## Calculated mean nearest-neighbour distance, density of states near the Fermi level and work function of films with (100) faces

The table below holds the mean nearest-neighbour distance, density of states near the Fermi level and work function of 15 films with (100) faces, obtained from LDA calculations performed in the unnamed code.

| crystal | crystal structure | film | mean nearest-neighbour distance (Å) | DOS within 0.2 eV of the Fermi level (states/eV per atom) | work function (eV) |
|---|---|---|---|---|---|
| La3Sn7(100) | Cmmm | 6.8 Å | 3.1515 | 0.67 | 3.948 |
| TiAg(100) | P4/nmm | 7.1 Å | 2.6963 | 0.91 | 3.962 |
| SrLaCuO4(100) | I4mm | 7.6 Å | 2.0546 | 0.26 | 4.099 |
| TiGe2(100) | Fddd | 6.2 Å | 2.5181 | 0.88 | 4.280 |
| TaW(100) | – | 11 Å, Ta at the surface | 2.6739 | 1.07 | 4.314 |
| TaRe(100) | Cmmm | 7.9 Å | 2.6187 | 1.06 | 4.317 |
| AlNi3Ge2(100) | – | 8 Å, Al at the surface | 2.3106 | 0.55 | 4.399 |
| Al3GaIn2As6(100) | C2/m | 13.6 Å | 2.5719 | 0.30 | 4.571 |
| YIr2Si2(100) | I4/mmm | 12.0 Å | 2.4785 | 0.51 | 4.613 |
| TiCoNiSi6(100) | I4mm | 5.4 Å | 2.3059 | 0.49 | 4.831 |
| Ni2SiGe(100) | – | 9 Å, Ge at the surface | 2.3048 | 0.36 | 4.854 |
| NiGe(100) | – | 8 Å, Ge at the surface | 2.3219 | 0.55 | 4.882 |
| Ti3Ir3Se2O10(100) | – | 10 Å, Se at the surface | 2.0008 | 0.61 | 6.023 |
| TiIrO4(100) | Cmmm | 9.5 Å | 1.9045 | 0.61 | 6.162 |
| Ti3Ir3S2O10(100) | – | 10 Å, S at the surface | 1.9833 | 0.61 | 6.397 |

A larger work function mostly goes with a smaller mean nearest-neighbour distance. The trend does not hold for Al3GaIn2As6(100) and SrLaCuO4(100). Although the work function of Al3GaIn2As6(100) is larger (4.571 eV versus 4.099 eV), its mean nearest-neighbour distance, 2.5719 Å, is larger than that of SrLaCuO4(100), 2.0546 Å.